### Calculation record: density of states near the Fermi level and Fermi velocity of crystals of four elements

Listed below are 9 crystals of four elements with their density of states near the Fermi level and Fermi velocity, calculated in VASP at the AM05 level. Before these calculations, all structures had been relaxed with PBE. The calculations do not determine the mean atomic mass, which the formula gives.

| crystal | structure | DOS within 0.2 eV of the Fermi level (states/eV per atom) | mean atomic mass (u) | mean Fermi velocity (×10⁵ m/s) |
|---|---|---|---|---|
| NbMoCN | P3m1 | 0.192 | 54 | 3.47 |
| GePbBiP | R3m | 0.394 | 130 | 6.86 |
| SnPbBiP | R3m | 0.417 | 141 | 6.98 |
| ZnRhIrGe | F-43m | 0.457 | 108 | 3.75 |
| TiCdNiCu | P4mm | 0.487 | 71 | 4.08 |
| TaNbCN | P3m1 | 0.526 | 75 | 3.66 |
| HfPdWSi | Pmmm | 0.571 | 124 | 3.41 |
| TiNbCN | P3m1 | 0.761 | 42 | 2.41 |
| TiZnNiCu | P4mm | 0.779 | 59 | 2.92 |

SnPbBiP shows the highest Fermi velocity in the table, 6.98 ×10⁵ m/s. The lowest Fermi velocity, 2.41 ×10⁵ m/s, belongs to TiNbCN. Across the table, the mean atomic mass mostly increases with the Fermi velocity. TiCdNiCu and HfPdWSi depart from this tendency. The Fermi velocity of TiCdNiCu is higher (4.08 ×10⁵ m/s against 3.41 ×10⁵ m/s), but its mean atomic mass is lower (71 u against 124 u). Averaged over the 3 crystals that contain titanium, the Fermi velocity is 3.14 ×10⁵ m/s. For the remaining crystals it is 4.69 ×10⁵ m/s.